All entries in the table below, the band gap, ionisation energy, mean nearest-neighbour distance and electron affinity of 11 films with (100) faces that contain sulfur, are results of calculations with r2SCAN performed in the unnamed plane-wave code.

```
crystal,crystal structure,film,band gap (eV),ionisation energy (eV),mean nearest-neighbour distance (Å),electron affinity (eV)
HgSO4(100),Pmn2_1,13.1 Å,1.9,7.841,1.6098,5.90
Ag2S3(100),Fdd2,6.0 Å,1.1,5.764,2.2198,4.66
Cd6TeS5(100),C2,18.9 Å,1.6,5.933,2.5417,4.38
AgSbS(100),Pnma,6.2 Å,0.6,4.925,2.4399,4.34
Cd3Hg2SeS4(100),I-4m2,6.3 Å,1.3,5.636,2.5116,4.32
Zn4TeSe2S(100),I-42m,11.4 Å,1.1,4.819,2.3494,3.77
KAgSb2S4(100),C2,17.1 Å,1.5,5.152,2.5262,3.64
Cu2SiS3(100),Cmc2_1,5.4 Å,1.7,5.270,2.1562,3.58
CsAg3S2(100),C2/m,7.3 Å,1.3,4.218,2.6155,2.95
CaSO4(100),Cmcm,3.5 Å,5.9,7.457,1.6256,1.58
Ra4Ba6Sr5S15(100),–,"11 Å, Ra at the surface",2.1,3.693,3.0219,1.55
```

The ionisation energy is highest for HgSO4(100) (7.841 eV) and lowest for Ra4Ba6Sr5S15(100) (3.693 eV). As a rule, crystals with a larger mean nearest-neighbour distance tend to have a lower ionisation energy, though the tendency is not strict. A counterexample is provided by Cd6TeS5(100) and Zn4TeSe2S(100). With a mean nearest-neighbour distance of 2.5417 Å, Cd6TeS5(100) lies above Zn4TeSe2S(100) at 2.3494 Å, but its ionisation energy, at 5.933 eV, is higher than the 4.819 eV found for Zn4TeSe2S(100).